Density of states near the Fermi level and work function of films with (001) faces

We take 9 films with (001) faces and compare their density of states near the Fermi level and work function, calculated with LDA using PySCF. Before these calculations, the structures had been relaxed with PBEsol.

```
crystal	crystal structure	film	DOS within 0.2 eV of the Fermi level (states/eV per atom)	work function (eV)
Au5Pd3Pt2(001)	–	12 Å, Pt at the surface	0.88	6.04
Rh(001)	–	9 Å, Rh at the surface	1.47	5.52
WMo2(001)	–	13 Å, Mo at the surface	0.75	5.07
W2MoSi6(001)	Fmmm	6.8 Å	0.70	4.75
W2Mo5(001)	–	11 Å, W at the surface	0.91	4.47
Hf2Au(001)	I4/mmm	17.3 Å	1.15	4.44
SnBi(001)	–	10 Å, Sn at the surface	0.54	4.37
LaC2(001)	I4/mmm	6.5 Å	0.31	4.34
HfN(001)	rock salt	13.5 Å	0.27	2.94
```

Rh(001) has the highest density of states near the Fermi level in the table, 1.47 states/eV per atom, while HfN(001) has the lowest, 0.27 states/eV per atom. On the whole, the crystals with a larger work function are also the ones with a higher density of states near the Fermi level. WMo2(001) breaks this: its work function is larger than that of Hf2Au(001), 5.07 eV against 4.44 eV, yet its density of states near the Fermi level is lower, 0.75 states/eV per atom against 1.15 states/eV per atom. With work function values of 4.44 eV and 4.37 eV, Hf2Au(001) and SnBi(001) are close. Their densities of states near the Fermi level, 1.15 states/eV per atom and 0.54 states/eV per atom, are far apart.